# Crystals of space group R3: elastic constant C11, density and elastic constant C12

Rigid-ion Morse calculations performed in LAMMPS provide the elastic constant C11, density and elastic constant C12 of the 9 crystals of space group R3 collected here. Unlike the other columns, the mean atomic mass is determined by the formula alone and was not calculated.

| crystal | C11 (GPa) | mean atomic mass (u) | density (g/cm³) | C12 (GPa) |
|---|---|---|---|---|
| MnZnSn2O6 | 275 | 45.4 | 6.45 | 110.8 |
| MgZnSn2O6 | 288 | 42.3 | 6.20 | 115.1 |
| CrCuSn2O6 | 292 | 44.9 | 6.86 | 102.2 |
| MgTiZnSnO6 | 306 | 35.2 | 5.37 | 120.6 |
| TiCoNiSnO6 | 307 | 38.0 | 5.78 | 122.1 |
| MgTi2NiO6 | 331 | 27.5 | 4.35 | 131.1 |
| MgZnSi2O6 | 369 | 24.2 | 4.38 | 160.0 |
| MgZnGe2O6 | 383 | 33.1 | 5.59 | 147.9 |
| ScAl3O6 | 442 | 22.2 | 4.00 | 183.0 |

The highest elastic constant C11 in the table belongs to ScAl3O6 (442 GPa), the lowest elastic constant C11 to MnZnSn2O6 (275 GPa). Elastic constant C12 and elastic constant C11 are positively correlated in this set: crystals whose elastic constant C12 is higher mostly have a higher elastic constant C11. The trend does not hold for MnZnSn2O6 and CrCuSn2O6. Although the elastic constant C12 of MnZnSn2O6, 110.8 GPa, is higher than that of CrCuSn2O6, 102.2 GPa, the elastic constant C11 of MnZnSn2O6 (275 GPa) is lower than that of CrCuSn2O6 (292 GPa). The 5 crystals that contain tin have a mean elastic constant C11 of 294 GPa, compared with 381 GPa for the others. Down the group, the elastic constant C11 does not change monotonically: MgZnSi2O6 369 GPa, MgZnGe2O6 383 GPa, MgZnSn2O6 288 GPa.